For each of 15 point defects in crystals that contain tin, the table gives gap between filled and empty levels and maximum shift of a host atom. Values are results of PBE+D3(BJ) calculations carried out with VASP.

| crystal | crystal structure | defect | gap between filled and empty levels (eV) | max. shift of a host atom (Å) |
|---|---|---|---|---|
| SiSnS4 | P-4m2 | S vacancy (next to 2 Sn), cell of 23 atoms | 0.000 | 0.25 |
| HfSn2SeS5 | P3m1 | Sn interstitial, cell of 37 atoms | 0.000 | 1.36 |
| PtSnSe2S2 | Pm | Pt interstitial, cell of 25 atoms | 0.000 | 0.51 |
| GeSn3Se6S2 | P-3m1 | H interstitial, cell of 37 atoms | 0.000 | 0.22 |
| TiSn2Se5S | P3m1 | S-on-Se antisite (site 4 of 5), cell of 36 atoms | 0.019 | 0.05 |
| ZrSnSe2S2 | Pm | Zr vacancy, cell of 23 atoms | 0.194 | 0.78 |
| PtSnS4 | P2/m | S vacancy (next to 2 Pt and 1 Sn), cell of 23 atoms | 0.285 | 0.20 |
| SiSnSe2S2 | Pm | S vacancy (next to 2 Si and 1 Sn), cell of 23 atoms | 0.382 | 1.32 |
| Sn4Se3S5 | Cm | S vacancy (site 5 of 5), cell of 23 atoms | 0.421 | 0.71 |
| Sn4SeS7 | Pm | S vacancy (site 4 of 7), cell of 23 atoms | 0.428 | 0.69 |
| SnS2 | P6_3mc | S vacancy (site 2 of 2), cell of 23 atoms | 0.541 | 0.72 |
| PtSnSeS3 | P3m1 | S vacancy (site 2 of 3), cell of 23 atoms | 0.548 | 0.73 |
| ZnSnSe2 | R3m | Zn-on-Sn antisite, cell of 28 atoms | 0.622 | 0.16 |
| Sn2SeS3 | P3m1 | S-on-Se antisite (site 1 of 2), cell of 36 atoms | 0.639 | 0.03 |
| ZrSn4S10 | P-3m1 | S vacancy (site 3 of 5), cell of 44 atoms | 0.671 | 0.66 |

No clear dependence of the gap between filled and empty levels on the maximum shift of a host atom can be read from the table. In this table the maximum shift of a host atom is largest for the Sn interstitial in HfSn2SeS5 and smallest for the S-on-Se antisite in Sn2SeS3, with values of 1.36 Å and 0.03 Å.